The following table contains the mean nearest-neighbour distance and surface energy of 10 films with (101) faces. These values were obtained by calculation with PET-OMat-S, run in UPET 0.3.1.

| crystal | crystal structure | film | mean nearest-neighbour distance (Å) | surface energy (J/m²) |
|---|---|---|---|---|
| BaAlGeF(101) | P4/nmm | 11.6 Å | 2.59 | 0.572 |
| Nb8Ru(101) | I4/mmm | 9.2 Å | 2.68 | 2.374 |
| EuCo2Si2(101) | I4/mmm | 10.9 Å | 2.37 | 1.692 |
| RuSn2(101) | I4/mcm | 6.4 Å | 2.70 | 0.901 |
| LaFe2P2(101) | I4/mmm | 3.6 Å | 2.36 | 1.470 |
| CoSn2(101) | I4/mcm | 6.1 Å | 2.61 | 0.729 |
| Ta2Ni(101) | I4/mcm | 9.6 Å | 2.53 | 2.634 |
| Sc3AlCu2(101) | P4/mmm | 12.3 Å | 2.75 | 1.425 |
| NiS(101) | P4_2/mmc | 5.7 Å | 2.16 | 0.382 |
| Ta2Si(101) | I4/mcm | 9.8 Å | 2.58 | 2.523 |

The highest surface energy in the table was that of Ta2Ni(101) (2.634 J/m²), and the lowest was that of NiS(101) (0.382 J/m²). The values did not reveal any clear connection between the mean nearest-neighbour distance and the surface energy. Although their mean nearest-neighbour distance was almost identical, 2.59 Å for BaAlGeF(101) and 2.58 Å for Ta2Si(101), the two differed clearly in surface energy, with 0.572 J/m² against 2.523 J/m².